# Table of distance to the site's neighbours and change in volume per atom for point defects in crystals that contain nickel

The table below lists the distance to the site's neighbours and change in volume per atom of 9 point defects in crystals that contain nickel, calculated with r2SCAN in GPAW.

| crystal | crystal structure | defect | mean distance to neighbours (Å) | change in volume (%) |
|---|---|---|---|---|
| LuNi2 | cubic Laves | 25% Sc | 2.911 | -1.6 |
| Y2NiPdBi2 | R3m | Cu-doped, cell of 24 atoms | 2.871 | 0.9 |
| Co3NiSi8 | I4/mmm | 12.5% Ge | 2.356 | 1.8 |
| NiRuSi2 | Pmn2_1 | 25% Al | 2.518 | 2.0 |
| Ga5Ni | I4/mcm | Pt-doped, cell of 24 atoms | 2.647 | 2.2 |
| NiS2 | Pa-3 | 12.5% Se | 2.370 | 2.5 |
| LuNiBi | half-Heusler | 12.5% Au | 2.874 | 2.7 |
| AlNi | Cmmm | 25% Pd, −2% biaxial strain in the (110) plane | 2.499 | 3.5 |
| NiCu9 | P-6m2 | 11.1% Ag | 2.676 | 6.0 |

The crystals LuNi2 with 25% Sc and Co3NiSi8 with 12.5% Ge mark the two ends of the range in distance to the site's neighbours, with 2.911 Å and 2.356 Å, respectively. No clear relation between distance to the site's neighbours and change in volume per atom can be seen in this table.